The following table gives calculated mean nearest-neighbour distance, band gap and electron affinity for 8 films that contain boron. The calculations used PBEsol and were carried out in GPAW 26.7.0.

| crystal | crystal structure | film | mean nearest-neighbour distance (Å) | band gap (eV) | electron affinity (eV) |
|---|---|---|---|---|---|
| B2SbAs(11-20) | R3m | 7.1 Å | 2.083 | 0.3 | 4.739 |
| InBP2(11-20) | R3m | 5.4 Å | 2.071 | 0.2 | 4.114 |
| BP(110) | zinc blende | 19.2 Å | 1.942 | 0.3 | 5.206 |
| Ca3BN3(110) | P4/mmm | 5.0 Å | 1.869 | 0.9 | 2.009 |
| LiBC(11-20) | P6_3/mmc | 4.1 Å | 1.695 | 0.3 | 3.753 |
| AlBN2(11-20) | R3m | 7.1 Å | 1.594 | 2.0 | 2.882 |
| BN(110) | zinc blende | 3.8 Å | 1.482 | 0.4 | 5.878 |
| AlB2N3(010) | Cc | 4.0 Å | 1.478 | 2.5 | 3.394 |

The band gap spans a range from 0.2 eV for InBP2(11-20) up to 2.5 eV for AlB2N3(010). Sorting by mean nearest-neighbour distance and by band gap gives broadly opposite orders, since crystals with a larger mean nearest-neighbour distance tend to have a smaller band gap. When B2SbAs(11-20) and InBP2(11-20) are compared, the tendency is reversed: B2SbAs(11-20) has the larger mean nearest-neighbour distance, 2.083 Å against 2.071 Å, yet its band gap is larger, 0.3 eV against 0.2 eV. BN(110) and AlB2N3(010) are close in mean nearest-neighbour distance, at 1.482 Å and 1.478 Å, while their band gap differs noticeably: 0.4 eV for BN(110), 2.5 eV for AlB2N3(010). For the 4 crystals that contain nitrogen, the mean band gap comes to 1.4 eV. For all others it comes to 0.3 eV.